Calculated distance to the site's neighbours, change in volume per atom and density of states near the Fermi level for point defects in crystals that contain iron

Let's look at 13 point defects in crystals that contain iron. We use the unnamed code with PBEsol to calculate their distance to the site's neighbours, change in volume per atom and density of states near the Fermi level, and the table sums them up.

| crystal | crystal structure | defect | mean distance to neighbours (Å) | change in volume (%) | DOS within 0.4 eV of the Fermi level (states/eV per atom) |
|---|---|---|---|---|---|
| Sr2TiFeO6 | P4/mmm | Pt-doped, cell of 40 atoms | 1.98 | 0.55 | 0.165 |
| Ti2MnFeO6 | R3 | Cu-doped, cell of 40 atoms | 2.18 | -0.20 | 0.337 |
| MnFe2Co4Ni5 | Pmmm | 12.5% Cu | 2.48 | 0.36 | 1.040 |
| GaFeCo2 | Heusler | Ge-doped, cell of 32 atoms | 2.42 | 0.12 | 0.534 |
| Fe3NiPdPt | Amm2 | Ru-doped, cell of 36 atoms | 2.63 | 0.55 | 0.791 |
| FeCo2Ge | Heusler | Sb-doped, cell of 32 atoms | 2.53 | 1.75 | 1.156 |
| Fe2CoNi2 | I4/mmm | Ga-doped, cell of 25 atoms | 2.51 | 0.90 | 1.107 |
| HfFe2 | cubic Laves | Zr-doped, cell of 24 atoms | 2.89 | 0.18 | 0.888 |
| FeSi | CsCl type | Co-doped, cell of 32 atoms | 2.37 | 0.20 | 0.490 |
| LiFeP | P4/nmm | Pt-doped, cell of 24 atoms | 2.34 | 2.47 | 0.403 |
| Fe2O3 | R-3c | Zn-doped, cell of 40 atoms | 2.04 | 1.22 | 0.705 |
| Fe11Si5 | Pm-3m | 10% Sb | 2.50 | 2.70 | 0.807 |
| Fe9CoPt2 | P2/m | 11.1% Mn | 2.70 | 0.53 | 0.838 |

Of all these crystals, Pt-doped Sr2TiFeO6 shows the smallest distance to the site's neighbours at 1.98 Å, while Zr-doped HfFe2 reaches 2.89 Å, the largest distance to the site's neighbours here. Distance to the site's neighbours and density of states near the Fermi level tend to move together here: a larger distance to the site's neighbours usually comes with a higher density of states near the Fermi level.

Not every pair follows it. Ru-doped Fe3NiPdPt has a distance to the site's neighbours of 2.63 Å and MnFe2Co4Ni5 with 12.5% Cu one of 2.48 Å, but the density of states near the Fermi level of Ru-doped Fe3NiPdPt is 0.791 states/eV per atom, which is lower than the 1.040 states/eV per atom of MnFe2Co4Ni5 with 12.5% Cu. We get a mean distance to the site's neighbours of 2.07 Å for the 3 crystals that contain oxygen and 2.54 Å for all the others.